Calculations with CHGNet 0.3.0 in the chgnet package gave the bulk modulus and elastic constant C33 of the 10 crystals that contain titanium listed here.

```
crystal    structure  bulk modulus (GPa)  C33 (GPa)
LiTiO2        P4/mmm                 150      421.2
SrTiAl2O6     P4/mmm                 205      389.0
TiTaO4          R-3m                 255      351.0
TiAg2MoO6     P4/mmm                 165      289.7
Ca3TiCoO6       R-3c                 103      216.5
Ti3GeS4O       P-6m2                  77      204.7
MgTi2NiO6         R3                 144      191.6
NaTiAgWO6         R3                 100      156.6
TiRu2PbO6         R3                 142      135.4
Ba2TiO4       I4/mmm                  88      123.0
```

Crystals with a higher bulk modulus mostly had a higher elastic constant C33 as well. Against this tendency, the elastic constant C33 of TiRu2PbO6 (135.4 GPa) was lower than that of Ti3GeS4O (204.7 GPa), even though its bulk modulus was higher (142 GPa against 77 GPa). Of all entries, the elastic constant C33 of LiTiO2 was highest (421.2 GPa), and that of Ba2TiO4 was lowest (123.0 GPa).